### Computed maximum zone-centre phonon frequency without LO shift, formation energy, elastic constant C12 and mean nearest-neighbour distance of selected crystals of space group R3m

The following table summarises the maximum zone-centre phonon frequency without LO shift, formation energy, elastic constant C12 and mean nearest-neighbour distance of 16 crystals of space group R3m, each calculated with PBE as implemented in GPAW.

```
crystal     max. phonon at Γ, no LO shift (cm⁻¹)  formation energy (eV/atom)  C12 (GPa)  mean nearest-neighbour distance (Å)
Cu3AuSO                                      574                       -0.19      75.66                               1.9601
TiGe2SnO6                                    751                       -1.75     120.27                               1.9620
Al2CS                                        719                       -0.47      61.36                               2.0467
Ga2CS                                        618                       -0.04      59.84                               2.1059
LiAlS2                                       558                       -1.15      35.52                               2.2471
Si3Ge                                        482                        0.02      43.47                               2.3835
Si3Ge7                                       454                        0.02      35.26                               2.4364
Si6SnPb                                      430                        0.22      40.41                               2.4669
GaAlAs2                                      349                       -0.41      38.98                               2.4871
KNbS3                                        383                       -1.00      34.02                               2.5103
LiGaAsI                                      359                       -0.68      22.27                               2.5792
In2AsP                                       291                       -0.25      37.35                               2.6018
Li2AlGaGe2                                   360                       -0.28      22.83                               2.6091
ScTaPd2Sn2                                   219                       -0.56      85.97                               2.6883
Li3GaIn                                      361                       -0.31      13.74                               2.7638
K4BeAsP                                      810                       -0.41      10.67                               2.7818
```

In most cases, a higher elastic constant C12 goes together with a smaller mean nearest-neighbour distance. ScTaPd2Sn2 is an exception to this trend: its elastic constant C12 is higher than that of LiAlS2 (85.97 GPa against 35.52 GPa), yet its mean nearest-neighbour distance is larger (2.6883 Å against 2.2471 Å). The elastic constant C12 ranges from 10.67 GPa for K4BeAsP to 120.27 GPa for TiGe2SnO6. For the 3 crystals that contain tin, the mean elastic constant C12 comes to 82.22 GPa. The other crystals give a mean of 37.77 GPa.